## Mean nearest-neighbour distance, band gap, density and Poisson's ratio across crystals that contain hafnium

The table lists mean nearest-neighbour distance, band gap, density and Poisson's ratio for 8 crystals that contain hafnium, calculated with PBE in the unnamed code.

| crystal | structure | mean nearest-neighbour distance (Å) | band gap (eV) | density (g/cm³) | Poisson's ratio |
|---|---|---|---|---|---|
| La4ZrHf3O14 | R-3m | 2.1703 | 4.147 | 7.3 | 0.2711 |
| Hf2N2O | Imm2 | 1.9893 | 2.833 | 6.5 | 0.3600 |
| KYHf2O6 | Fm-3m | 2.2293 | 2.596 | 6.9 | 0.2685 |
| HfTiPb2O6 | P4mm | 2.0515 | 2.510 | 8.7 | 0.3051 |
| Hf2SiSnO8 | Imm2 | 1.9277 | 2.377 | 7.6 | 0.2948 |
| BaHfSO2 | P4/mmm | 2.3852 | 2.108 | 6.9 | 0.2426 |
| HfCoO3 | R-3 | 2.0488 | 0.281 | 8.1 | 0.3658 |
| HfTi4N5 | R-3m | 2.1481 | 0.000 | 7.3 | 0.2278 |

As a rule, the Poisson's ratio is lower in crystals whose mean nearest-neighbour distance is larger. KYHf2O6 and HfTi4N5 break the pattern. Mean nearest-neighbour distance: 2.2293 Å for KYHf2O6, 2.1481 Å for HfTi4N5. Poisson's ratio: 0.2685 for KYHf2O6, 0.2278 for HfTi4N5, so the Poisson's ratio of KYHf2O6 is higher. A further case runs against the trend. Hf2SiSnO8 has a mean nearest-neighbour distance of 1.9277 Å and a Poisson's ratio of 0.2948, while HfCoO3 has 2.0488 Å and 0.3658, so HfCoO3 has the larger mean nearest-neighbour distance of the two, yet its Poisson's ratio is higher.

PBE tends to overestimate volumes slightly. Densities are therefore slightly too low. Calculations like these say nothing about synthesis. Some of the crystals listed exist only on paper.